Below are the band gap, ionisation energy and electron affinity of 9 films with (11-20) faces that contain tellurium. They were calculated, not measured. The method was PBE, and the program was GPAW 26.7.0. The geometries come from a prior relaxation with PBEsol.

```
crystal               crystal structure                    film  band gap (eV)  ionisation energy (eV)  electron affinity (eV)
HgCdTe2(11-20)                     P3m1                   4.6 Å            2.1                   5.205                    3.07
AuSbTe2(11-20)                      R3m                   4.2 Å            0.2                   3.669                    3.51
MgZn2Te3(11-20)                    P3m1                   6.5 Å            1.8                   5.332                    3.53
Sn2TeSe(11-20)                     R-3m                   4.3 Å            1.1                   4.728                    3.67
Sn2PbTe2Se(11-20)                  P3m1                   6.6 Å            0.4                   4.244                    3.81
HgZnTe2(11-20)                      R3m                   8.9 Å            1.2                   5.007                    3.82
Zn5Si5Te2C5S3(11-20)                  –  8 Å, Te at the surface            0.6                   4.479                    3.83
SnPbTe2(11-20)                     R-3m                   9.0 Å            0.6                   4.527                    3.90
Cd2TeSe(11-20)                     P3m1                   8.9 Å            1.6                   5.557                    3.99
```

The table shows a tendency. A higher ionisation energy usually comes with a larger band gap. Compare Cd2TeSe(11-20) with HgCdTe2(11-20). Cd2TeSe(11-20) has the higher ionisation energy of the two, 5.557 eV against 5.205 eV. Its band gap is still smaller, 1.6 eV against 2.1 eV. This pair is an exception.